**Computed defect formation energy, maximum atomic spin moment and maximum gap near the Fermi level of caesium vacancies**

I ran PBE calculations in GPAW for 11 caesium vacancies, and the table gives the defect formation energy, maximum atomic spin moment and maximum gap near the Fermi level that came out of them.

<table>
<tr><th>crystal</th><th>crystal structure</th><th>defect</th><th>defect formation energy (eV)</th><th>max. spin moment of an atom (μB)</th><th>max. gap near the Fermi level (eV)</th></tr>
<tr><td>Cs2NaYF6</td><td>Fm-3m</td><td>Cs vacancy, cell of 29 atoms</td><td>6.42</td><td>0.1</td><td>6.941</td></tr>
<tr><td>CsHF2</td><td>I4/mcm</td><td>Cs vacancy, cell of 31 atoms</td><td>6.36</td><td>0.0</td><td>6.706</td></tr>
<tr><td>CsRbZrCl6</td><td>F-43m</td><td>Cs vacancy, cell of 35 atoms</td><td>5.48</td><td>0.0</td><td>3.656</td></tr>
<tr><td>CsKTeCl6</td><td>F-43m</td><td>Cs vacancy, cell of 35 atoms</td><td>4.72</td><td>0.0</td><td>2.635</td></tr>
<tr><td>Cs2Rb2BrCl3</td><td>Pmm2</td><td>Cs vacancy (site 2 of 2), +0.8% biaxial strain in the (100) plane, cell of 31 atoms</td><td>4.18</td><td>0.1</td><td>4.605</td></tr>
<tr><td>Cs3ScV2O8</td><td>P-3m1</td><td>Cs vacancy (12-fold site), cell of 27 atoms</td><td>4.10</td><td>0.1</td><td>3.047</td></tr>
<tr><td>Cs2HfI6</td><td>Fm-3m</td><td>Cs vacancy, cell of 35 atoms</td><td>4.01</td><td>0.0</td><td>2.205</td></tr>
<tr><td>CsSb2S4</td><td>P-1</td><td>Cs vacancy, cell of 27 atoms</td><td>3.14</td><td>0.2</td><td>1.136</td></tr>
<tr><td>Cs2HgO2</td><td>I4/mmm</td><td>Cs vacancy, −2% biaxial strain in the (001) plane, cell of 24 atoms</td><td>2.85</td><td>0.1</td><td>2.218</td></tr>
<tr><td>CsBr</td><td>I4/mmm</td><td>Cs vacancy, −1.5% biaxial strain in the (001) plane, cell of 31 atoms</td><td>0.94</td><td>0.1</td><td>4.384</td></tr>
<tr><td>Cs2O</td><td>R-3m</td><td>Cs vacancy, cell of 35 atoms</td><td>0.38</td><td>0.1</td><td>0.643</td></tr>
</table>

- On the whole, the defect formation energy is higher where the maximum gap near the Fermi level is larger, though not in every case.
- Compare the Cs vacancy in CsBr with the Cs vacancy in CsKTeCl6. Although the Cs vacancy in CsBr has the larger maximum gap near the Fermi level, 4.384 eV against 2.635 eV, its defect formation energy of 0.94 eV is lower than that of the Cs vacancy in CsKTeCl6, 4.72 eV.
- Averaged over the 3 crystals that contain oxygen, the defect formation energy is 2.44 eV, compared with 4.41 eV for the remaining crystals.
- The defect formation energy ranges from 0.38 eV for the Cs vacancy in Cs2O to 6.42 eV for the Cs vacancy in Cs2NaYF6.

The defects are neutral, and their energies are for atoms exchanged with the pure elements.